**Summary of computed ionisation energy, electron affinity and band gap for sheets that contain chlorine**

Calculations with LDA, carried out in GPAW 26.7.0, gave the ionisation energy, electron affinity and band gap of 10 sheets that contain chlorine shown in the table. The geometries used here were taken from earlier relaxations with PBE+D3(BJ).

<table>
<tr><th>crystal</th><th>form</th><th>ionisation energy (eV)</th><th>electron affinity (eV)</th><th>band gap (eV)</th></tr>
<tr><td>AlAgCl4</td><td>2 layers</td><td>6.6</td><td>3.806</td><td>2.80</td></tr>
<tr><td>TiNiCl6</td><td>2 layers</td><td>7.0</td><td>5.978</td><td>1.01</td></tr>
<tr><td>ZrTiN2Cl2</td><td>single layer</td><td>7.1</td><td>5.944</td><td>1.13</td></tr>
<tr><td>CdHgCl4</td><td>2 layers</td><td>7.8</td><td>5.383</td><td>2.45</td></tr>
<tr><td>TiCdCl6</td><td>2 layers</td><td>7.9</td><td>6.056</td><td>1.88</td></tr>
<tr><td>MgZnCl4</td><td>4 layers</td><td>8.0</td><td>3.901</td><td>4.14</td></tr>
<tr><td>MgCdCl4</td><td>2 layers</td><td>8.2</td><td>4.361</td><td>3.88</td></tr>
<tr><td>CdCl2</td><td>turned 180°, Cl over Cd</td><td>8.2</td><td>4.701</td><td>3.54</td></tr>
<tr><td>MgCl2</td><td>single layer</td><td>8.4</td><td>2.582</td><td>5.82</td></tr>
<tr><td>YCl3</td><td>single layer</td><td>8.4</td><td>3.702</td><td>4.73</td></tr>
</table>

On the whole, the electron affinity and the band gap moved in opposite directions: crystals whose electron affinity was larger mostly had a smaller band gap. The trend was broken by MgCdCl4 and AlAgCl4: although the electron affinity was larger for MgCdCl4 (4.361 eV) than for AlAgCl4 (3.806 eV), the band gap of MgCdCl4 was larger, at 3.88 eV against 2.80 eV.